Maximum shift of a host atom and maximum gap near the Fermi level of barium interstitials

The maximum shift of a host atom and maximum gap near the Fermi level of 7 barium interstitials in this table come from PBEsol calculations in VASP.

```
crystal      crystal structure                             defect  max. shift of a host atom (Å)  max. gap near the Fermi level (eV)
Ba2ZnN2                 I4/mmm  Ba interstitial, cell of 26 atoms                          0.616                               0.277
BaHg2Si2Se7                 Pc  Ba interstitial, cell of 25 atoms                          4.519                               0.845
Ba3NbAlO7                 I4mm  Ba interstitial, cell of 25 atoms                          0.556                               1.121
BaZr2PbO6                 Amm2  Ba interstitial, cell of 31 atoms                          3.257                               1.645
Ba2ZrTiO6                 Amm2  Ba interstitial, cell of 31 atoms                          0.756                               2.149
Ba2TiO4                 I4/mmm  Ba interstitial, cell of 36 atoms                          0.535                               2.236
BaClF                   P4/nmm  Ba interstitial, cell of 25 atoms                          2.038                               3.775
```

The maximum shift of a host atom is largest for the Ba interstitial in BaHg2Si2Se7, at 4.519 Å, and smallest for the Ba interstitial in Ba2TiO4, at 0.535 Å. No clear trend links the maximum shift of a host atom to the maximum gap near the Fermi level in these crystals.